# Oxygen vacancies in crystals that contain oxygen: gap between filled and empty levels, maximum shift of a host atom and outward shift of the neighbours

Here we collect calculated values of the gap between filled and empty levels, maximum shift of a host atom and outward shift of the neighbours for 8 oxygen vacancies in crystals that contain oxygen. Every value comes from PBE calculations run in VASP.

```
crystal,crystal structure,defect,gap between filled and empty levels (eV),max. shift of a host atom (Å),mean outward shift of neighbours (Å)
SiGeSn2O8,C2/m,"O vacancy (next to 1 Ge, 1 Si and 1 Sn), cell of 35 atoms",1.553,0.823,-0.112
SiO2,Pna2_1,"O vacancy (site 2 of 2), cell of 23 atoms",5.533,0.579,-0.308
Al2O3,C2/m,"O vacancy (site 1 of 3), cell of 29 atoms",3.235,0.212,-0.054
ZrHfTi2O8,Pm,"O vacancy (site 5 of 8), cell of 23 atoms",0.649,0.195,0.028
ScTaO4,I4_1md,"O vacancy (next to 2 Sc and 1 Ta), cell of 35 atoms",0.435,0.112,0.010
TiSi3O8,C2/m,"O vacancy (site 3 of 3), cell of 35 atoms",0.728,0.070,-0.026
Mg5CdO6,C2/m,"O vacancy (next to 6 Mg), cell of 35 atoms",1.025,0.053,0.034
MgO,rock salt,"O vacancy, cell of 53 atoms",2.434,0.012,0.012
```

For the outward shift of the neighbours, the extremes are the O vacancy in Mg5CdO6 (0.034 Å) and the O vacancy in SiO2 (−0.308 Å), the former being the largest and the latter the smallest. The outward shift of the neighbours and the maximum shift of a host atom tend to move in opposite directions: a larger outward shift of the neighbours mostly goes with a smaller maximum shift of a host atom. One case running against this is the O vacancy in ZrHfTi2O8, whose outward shift of the neighbours (0.028 Å) exceeds that of the O vacancy in TiSi3O8 (−0.026 Å) while its maximum shift of a host atom (0.195 Å) is larger than that of the O vacancy in TiSi3O8 (0.070 Å). Of the crystals in the table, 3 contain silicon. Their outward shift of the neighbours averages −0.149 Å, against 0.006 Å for the others.